The maximum zone-centre phonon frequency without LO shift and minimum optical phonon frequency of crystals of two elements

For 14 crystals of two elements, the maximum zone-centre phonon frequency without LO shift and minimum optical phonon frequency come from calculations with PBEsol+SOC in the unnamed plane-wave code. The table collects them.

| crystal | max. phonon at Γ, no LO shift (cm⁻¹) | min. optical phonon at Γ (cm⁻¹) |
|---|---|---|
| Na3Bi (Fm-3m) | 152 | 75.2 |
| ZrO2 (P4_2/nmc) | 640 | 114.9 |
| WO3 (ReO3 type) | 574 | -275.5 |
| TiO2 (P4_2/nmc) | 668 | -99.2 |
| YB6 (Pm-3m) | 1364 | 107.0 |
| Cu2O (Pn-3m) | 651 | 67.9 |
| Ag2O (Pn-3m) | 563 | 42.8 |
| LaB6 (Pm-3m) | 1287 | 186.3 |
| TaAl3 (I4/mmm) | 360 | 162.8 |
| Li3Bi (Fm-3m) | 318 | 163.7 |
| Au3Bi (Fm-3m) | 82 | 55.9 |
| Li2O (Pn-3m) | 740 | -82.1 |
| HfO2 (P4_2/nmc) | 664 | 74.0 |
| AuSn (NiAs type) | 166 | 53.2 |

The minimum optical phonon frequency ranges from -275.5 cm⁻¹ for WO3 to 186.3 cm⁻¹ for LaB6. The minimum optical phonon frequency does not follow the maximum zone-centre phonon frequency without LO shift in any clear way here. WO3 and Ag2O have nearly the same maximum zone-centre phonon frequency without LO shift, 574 cm⁻¹ and 563 cm⁻¹. Their minimum optical phonon frequencies differ clearly, with -275.5 cm⁻¹ against 42.8 cm⁻¹.

Negative entries in the phonon table mark imaginary frequencies. Where one appears, the structure is not stable in this form.